Calculated maximum atomic orbital moment and maximum atomic spin moment of crystals that contain oxygen

The table below lists the maximum atomic orbital moment and maximum atomic spin moment of 9 crystals that contain oxygen, which we calculate with PBEsol+SOC in VASP. We relax the crystal structures with HSE06 before these calculations. Unlike the other values, the mean atomic mass follows directly from the formula.

```
crystal,max. orbital moment of an atom (μB),mean atomic mass (u),max. spin moment of an atom (μB)
Lu2NiO4 (I4/mmm),0.07,67.52,1.149
BiFeO3 (R3c),0.03,62.56,3.645
La2NiO4 (I4/mmm),0.08,57.22,1.191
La2InFeO6 (R-3),0.02,54.45,3.954
MgMnW2O8 (P2),0.01,47.91,4.375
MnSnO3 (R-3),0.00,44.33,4.458
Mn2As2O7 (C2/m),0.00,33.79,4.494
Fe2O3 (R-3c),0.07,31.94,3.193
V2CuO6 (P-1),0.05,29.05,0.563
```

The 3 crystals that contain manganese have a mean maximum atomic orbital moment of 0.00 μB, the others one of 0.05 μB. As a rule, where the maximum atomic spin moment is larger, the maximum atomic orbital moment is smaller. The tendency does not hold for La2NiO4 and V2CuO6. With 1.191 μB against 0.563 μB, La2NiO4 has the larger maximum atomic spin moment, yet its maximum atomic orbital moment (0.08 μB) is larger than that of V2CuO6 (0.05 μB).